We calculated the surface energy and density of states near the Fermi level of 12 films with (10-10) faces with PBE, running the calculations in FLEUR. The table gathers the results.

```json
[
  {"crystal": "Pd(10-10)", "crystal structure": "hcp", "film": "19.2 Å", "surface energy (J/m²)": 1.3, "DOS within 0.2 eV of the Fermi level (states/eV per atom)": 2.30},
  {"crystal": "CuPt(10-10)", "crystal structure": "R-3m", "film": "3.9 Å", "surface energy (J/m²)": 1.7, "DOS within 0.2 eV of the Fermi level (states/eV per atom)": 0.84},
  {"crystal": "Zr2BC(10-10)", "crystal structure": "R-3m", "film": "5.8 Å", "surface energy (J/m²)": 3.1, "DOS within 0.2 eV of the Fermi level (states/eV per atom)": 0.69},
  {"crystal": "AuSn(10-10)", "crystal structure": "NiAs type", "film": "3.8 Å", "surface energy (J/m²)": 0.4, "DOS within 0.2 eV of the Fermi level (states/eV per atom)": 0.67},
  {"crystal": "AlNi(10-10)", "crystal structure": "R-3m", "film": "8.7 Å", "surface energy (J/m²)": 1.4, "DOS within 0.2 eV of the Fermi level (states/eV per atom)": 0.58},
  {"crystal": "InP(10-10)", "crystal structure": "NiAs type", "film": "13.4 Å", "surface energy (J/m²)": 0.6, "DOS within 0.2 eV of the Fermi level (states/eV per atom)": 0.47},
  {"crystal": "MoC(10-10)", "crystal structure": "NiAs type", "film": "12.6 Å", "surface energy (J/m²)": 2.1, "DOS within 0.2 eV of the Fermi level (states/eV per atom)": 0.39},
  {"crystal": "Zr2TiN3(10-10)", "crystal structure": "P-3m1", "film": "11.0 Å", "surface energy (J/m²)": 2.5, "DOS within 0.2 eV of the Fermi level (states/eV per atom)": 0.39},
  {"crystal": "NaHg2(10-10)", "crystal structure": "P6/mmm", "film": "13.4 Å", "surface energy (J/m²)": 0.4, "DOS within 0.2 eV of the Fermi level (states/eV per atom)": 0.38},
  {"crystal": "HfN(10-10)", "crystal structure": "NiAs type", "film": "13.6 Å", "surface energy (J/m²)": 2.0, "DOS within 0.2 eV of the Fermi level (states/eV per atom)": 0.34},
  {"crystal": "HfSi(10-10)", "crystal structure": "NiAs type", "film": "12.9 Å", "surface energy (J/m²)": 1.3, "DOS within 0.2 eV of the Fermi level (states/eV per atom)": 0.27},
  {"crystal": "ZrN(10-10)", "crystal structure": "NiAs type", "film": "5.5 Å", "surface energy (J/m²)": 1.4, "DOS within 0.2 eV of the Fermi level (states/eV per atom)": 0.26}
]
```

Plotting surface energy against density of states near the Fermi level for these crystals would give no clear trend. Of all the crystals listed, Pd(10-10) has the highest density of states near the Fermi level and ZrN(10-10) the lowest density of states near the Fermi level, with 2.30 states/eV per atom and 0.26 states/eV per atom.